## Computed minimum direct gap and electron affinity across films that contain nitrogen

Calculated with r2SCAN+D4 in the unnamed code, the minimum direct gap and electron affinity of 9 films that contain nitrogen are collected in the table below.

| crystal | crystal structure | film | minimum direct gap (eV) | electron affinity (eV) |
|---|---|---|---|---|
| Al2BN3(100) | Cmc2_1 | 4.5 Å | 2.23 | 2.4 |
| Si3N4(0001) | P6_3/m | 7.3 Å | 2.41 | 3.5 |
| AlN(11-20) | wurtzite | 7.8 Å | 3.33 | 2.5 |
| Sr2NF(001) | Fd-3m | 13.2 Å | 1.19 | 1.3 |
| Ga2PN(11-20) | P3m1 | 5.3 Å | 1.61 | 4.2 |
| Ga5AsP3N(100) | Imm2 | 3.8 Å | 0.92 | 4.3 |
| CsCN(010) | Amm2 | 8.6 Å | 5.39 | 1.0 |
| Zn2GaNO2(100) | Cmc2_1 | 9.6 Å | 1.90 | 3.8 |
| In3P2N(11-20) | P3m1 | 7.9 Å | 1.05 | 4.4 |

As a general tendency, a larger minimum direct gap goes with a smaller electron affinity in this table. Compare Si3N4(0001) with Sr2NF(001). The minimum direct gap of Si3N4(0001) is larger (2.41 eV against 1.19 eV), yet its electron affinity (3.5 eV) is larger than that of Sr2NF(001) (1.3 eV). The largest minimum direct gap in the table belongs to CsCN(010) (5.39 eV), the smallest to Ga5AsP3N(100) (0.92 eV).